# Table of shear modulus and transverse speed of sound for crystals of space group C2/m that contain phosphorus

Listed below are 9 crystals of space group C2/m that contain phosphorus with their shear modulus and transverse speed of sound. All values were computed with PET-MAD-S 1.6 using UPET.

| crystal | shear modulus (GPa) | transverse speed of sound (km/s) |
|---|---|---|
| ScBP2 | 67.5 | 4.518 |
| Cd2P2O7 | 44.1 | 3.023 |
| Hf3P4 | 67.6 | 2.937 |
| Ac4AsPH4Br2 | 34.4 | 2.187 |
| Ga6SbPTe4 | 30.1 | 2.166 |
| Ga6SbPSe4 | 26.9 | 2.108 |
| Ba4P2ClF | 15.2 | 1.904 |
| Ga6SbPS4 | 15.4 | 1.726 |
| LaPb2PS6 | 12.0 | 1.495 |

The table shows a broad positive relation between transverse speed of sound and shear modulus: a higher transverse speed of sound usually accompanies a higher shear modulus. A deviation: ScBP2 has transverse speed of sound 4.518 km/s and shear modulus 67.5 GPa, while Hf3P4 has transverse speed of sound 2.937 km/s and shear modulus 67.6 GPa. Although the transverse speed of sound of ScBP2 is higher, its shear modulus is lower. In the series Ga6SbPS4 1.726 km/s, Ga6SbPSe4 2.108 km/s, Ga6SbPTe4 2.166 km/s, only one element changes, descending its group, and the transverse speed of sound rises at every step. The transverse speed of sound is highest for ScBP2 and lowest for LaPb2PS6, at 4.518 km/s and 1.495 km/s respectively.